The table gives distance to the site's neighbours and change in volume per atom for 13 nitrogen-doped crystals that contain oxygen, calculated with PBE in VASP.

| crystal | crystal structure | defect | mean distance to neighbours (Å) | change in volume (%) |
|---|---|---|---|---|
| SrHfCO | R3m | N-doped, cell of 28 atoms | 2.4693 | 0.055 |
| K2NbBiO6 | Fm-3m | N-doped, cell of 30 atoms | 2.1027 | 1.304 |
| ZrHfO4 | P-4m2 | N-doped, cell of 24 atoms | 2.0899 | 0.728 |
| Ag2O | P4_2/nnm | N-doped, −1.6% biaxial strain in the (001) plane, cell of 24 atoms | 2.0153 | -1.086 |
| Sr2TaGaO6 | I4/m | N-doped, cell of 40 atoms | 1.9935 | 0.548 |
| TeO2 | P4_32_12 | N-doped, cell of 24 atoms | 1.9930 | 0.192 |
| ZnGaTlO4 | R3m | N-doped, cell of 28 atoms | 1.9850 | 0.302 |
| MgZn2O3 | Cmc2_1 | N-doped, cell of 24 atoms | 1.9704 | -0.055 |
| PtIrO4 | P-42_1m | N-doped, cell of 24 atoms | 1.9473 | -0.129 |
| MnO2 | P4_2nm | N-doped, cell of 36 atoms | 1.8660 | 0.044 |
| SrCu2O2 | I4_1/amd | N-doped, cell of 30 atoms | 1.8109 | 0.372 |
| WMoO6 | P4mm | N-doped, cell of 32 atoms | 1.8032 | 0.152 |
| TiSiO4 | C2 | N-doped, cell of 36 atoms | 1.6979 | 2.086 |

Knowing the distance to the site's neighbours of a crystal in this table says little about its change in volume per atom. The smallest distance to the site's neighbours is that of N-doped TiSiO4, 1.6979 Å. The largest is that of N-doped SrHfCO, 2.4693 Å. The distance to the site's neighbours hardly differs between N-doped Ag2O and N-doped ZnGaTlO4, 2.0153 Å and 1.9850 Å. Their change in volume per atom does: -1.086 % and 0.302 %.